For 10 crystals that contain iron, the table gives the longitudinal speed of sound and shear modulus that PET-OMat-S calculations in UPET 0.3.1 yield. Unlike the other columns, the mean atomic mass comes from the formula alone, not from the calculations.

```
crystal        structure  mean atomic mass (u)  longitudinal speed of sound (km/s)  shear modulus (GPa)
Fe3GePb2           P-6m2                   109                                3.42                   36
FeNi2Au             Pmma                    93                                4.43                   55
FeCo8Se8           Fm-3m                    68                                4.62                   40
Fe2NiCu4Pt          Amm2                    77                                4.72                   55
FeCoPd2             Pmmm                    82                                4.99                   75
Fe8CN              Fm-3m                    47                                5.46                   44
La3Fe4Ru4B6         Fmm2                    65                                5.64                   67
MnFeCoNi5           Pmm2                    58                                5.83                   90
FeN          zinc blende                    35                                7.32                   57
FeCoB2              Pbcm                    34                                7.86                  130
```

Crystals with a higher longitudinal speed of sound mostly have a lower mean atomic mass. Compare FeCoPd2 with FeCo8Se8: the longitudinal speed of sound is 4.99 km/s for FeCoPd2 and 4.62 km/s for FeCo8Se8, while the mean atomic mass is 82 u and 68 u. So the crystal with the higher longitudinal speed of sound here has the higher mean atomic mass. The lowest longitudinal speed of sound belongs to Fe3GePb2 (3.42 km/s), the highest longitudinal speed of sound to FeCoB2 (7.86 km/s).